The following table brings together 12 point defects in crystals that contain scandium, with change in volume per atom and substitution energy for each, as calculated with SevenNet-l3i5+D3(BJ) in the program SevenNet.

| crystal | crystal structure | defect | change in volume (%) | substitution energy (eV) |
|---|---|---|---|---|
| Sc3AlInN5 | R3m | Hg-doped, cell of 40 atoms | 2.7 | 5.575 |
| ScAlO3 | R32 | In-doped, cell of 40 atoms | 2.6 | 3.750 |
| Sc2Ga2InN5 | R3m | Sn-doped, cell of 40 atoms | 1.6 | 0.985 |
| LuScBr2O2 | P4mm | Te-doped, cell of 24 atoms | 0.9 | 2.194 |
| Sc3Al2N5 | R-3m | O-doped, cell of 40 atoms | 0.6 | −2.727 |
| ScIn3N4 | P3m1 | C-doped, cell of 32 atoms | 0.5 | 3.472 |
| ScIn2Cu3O6 | C2/m | N-doped, cell of 36 atoms | 0.4 | 3.578 |
| ScGaIn2O6 | R3 | Sn-doped, cell of 40 atoms | 0.2 | 0.522 |
| YSc4GaN6 | P2/m | O-doped, cell of 24 atoms | 0.2 | −2.947 |
| ScAlCu2O4 | P-3m1 | F-doped, cell of 32 atoms | 0.1 | 0.252 |
| YScAlN3 | Cm | Ti-doped, cell of 24 atoms | −1.1 | 0.660 |
| ScInO3 | R3c | Ga-doped, cell of 40 atoms | −1.5 | −0.362 |

The change in volume per atom spans a range from −1.5 % for Ga-doped ScInO3 up to 2.7 % for Hg-doped Sc3AlInN5. As a rule, crystals with a higher substitution energy here also have a larger change in volume per atom, though the pattern is not without exceptions. Ti-doped YScAlN3 and O-doped Sc3Al2N5 go against the tendency: Ti-doped YScAlN3 has the higher substitution energy of the two (0.660 eV against −2.727 eV), while its change in volume per atom is smaller (−1.1 % against 0.6 %).

Here the defects carry no charge, and their energies are calculated for exchange of atoms with the pure elements.